We look at 17 point defects in crystals that contain nickel. Their maximum atomic spin moment and density of states near the Fermi level were calculated with PBEsol. The code was VASP.

| crystal | crystal structure | defect | max. spin moment of an atom (μB) | DOS within 0.4 eV of the Fermi level (states/eV per atom) |
|---|---|---|---|---|
| Ni7Pt | C2/m | 7.14% Pd | 0.7 | 1.510 |
| Ni | fcc | Zr-doped, cell of 27 atoms | 0.6 | 1.498 |
| Ni5Pt2 | R-3m | 20% Fe | 2.7 | 1.290 |
| Mn2Ni5Pt | P4/mmm | 5% Cu | 3.2 | 1.083 |
| NiRuMo6 | Pm-3 | Mn-doped, cell of 32 atoms | 1.7 | 1.081 |
| FeNi3 | I4/mmm | Pt-doped, cell of 32 atoms | 2.8 | 0.987 |
| MnFeNi5Pt | Immm | Au-doped, cell of 32 atoms | 3.3 | 0.866 |
| CoNiB | Ima2 | O interstitial, cell of 25 atoms | 0.3 | 0.854 |
| MnFeNi4Pd2 | Pm | 12.5% Pt | 3.6 | 0.839 |
| FeCoNiPt | Pmmm | Ag-doped, cell of 32 atoms | 2.9 | 0.823 |
| FeNi | P4/mmm | Au-doped, cell of 32 atoms | 2.6 | 0.796 |
| CoNi3B2 | Fmm2 | 8.33% Cu | 0.4 | 0.764 |
| Cr3NiSb4 | P-3m1 | 6.25% As | 2.7 | 0.692 |
| FeNiP | P-62m | Ni vacancy, cell of 26 atoms | 1.5 | 0.658 |
| LaNi2As2 | P4/nmm | Cr-doped, cell of 30 atoms | 2.4 | 0.509 |
| Al4NiIr2Ru | R-3m | 6.25% Fe | 2.9 | 0.417 |
| NaNiO2 | C2/m | O vacancy, cell of 35 atoms | 0.9 | 0.321 |

The maximum atomic spin moment ranges from 0.3 μB for the O interstitial in CoNiB to 3.6 μB for MnFeNi4Pd2 with 12.5% Pt. There is no clear link between density of states near the Fermi level and maximum atomic spin moment in these data.

Group the crystals. 3 of them contain manganese, with a mean maximum atomic spin moment of 3.4 μB. The others give a mean of 1.8 μB. Compare the O interstitial in CoNiB and MnFeNi4Pd2 with 12.5% Pt. The density of states near the Fermi level is almost equal (0.854 states/eV per atom, 0.839 states/eV per atom). The maximum atomic spin moment is not (0.3 μB, 3.6 μB).